Calculated values of density, bulk modulus and volume per atom for crystals of three elements

Calculations with PBEsol in the unnamed plane-wave code were carried out for 12 crystals of three elements. The resulting density, bulk modulus and volume per atom are summarized in the table.

| crystal | density (g/cm³) | bulk modulus (GPa) | volume per atom (Å³) |
|---|---|---|---|
| SrCa2La (P4/mmm) | 3.11 | 19.8 | 40.881 |
| AlGa2Sb3 (I-4m2) | 5.12 | 52.5 | 28.753 |
| Sc2BiF9 (Cmmm) | 3.51 | 84.0 | 18.531 |
| AgAu2Sn3 (R-3c) | 10.55 | 85.4 | 22.513 |
| ScAuGe (half-Heusler) | 8.79 | 108.8 | 19.817 |
| Ag4Au4Sn (Imm2) | 14.17 | 130.7 | 17.423 |
| NaTaO3 (R3c) | 7.06 | 136.7 | 11.855 |
| HfWSi (P3m1) | 12.43 | 165.3 | 17.387 |
| TiTaNb2 (Heusler) | 9.98 | 168.9 | 17.239 |
| PdIrGe2 (P2_1/c) | 11.84 | 170.9 | 15.567 |
| W2P3N (Cm) | 9.19 | 196.1 | 14.296 |
| Ta3NbC4 (Pm-3m) | 12.95 | 339.1 | 10.963 |

The largest volume per atom in the table is found for SrCa2La (40.881 Å³), and the smallest volume per atom for Ta3NbC4 (10.963 Å³). An inverse relation between volume per atom and bulk modulus is seen: the crystals with a larger volume per atom mostly show a lower bulk modulus. The tendency does not hold for TiTaNb2 and NaTaO3. With a volume per atom of 17.239 Å³, TiTaNb2 exceeds NaTaO3 (11.855 Å³), but its bulk modulus, 168.9 GPa, is higher than that of NaTaO3, 136.7 GPa. For the remaining crystals the mean volume per atom is 21.685 Å³, whereas for the 3 crystals that contain tantalum it is 13.352 Å³.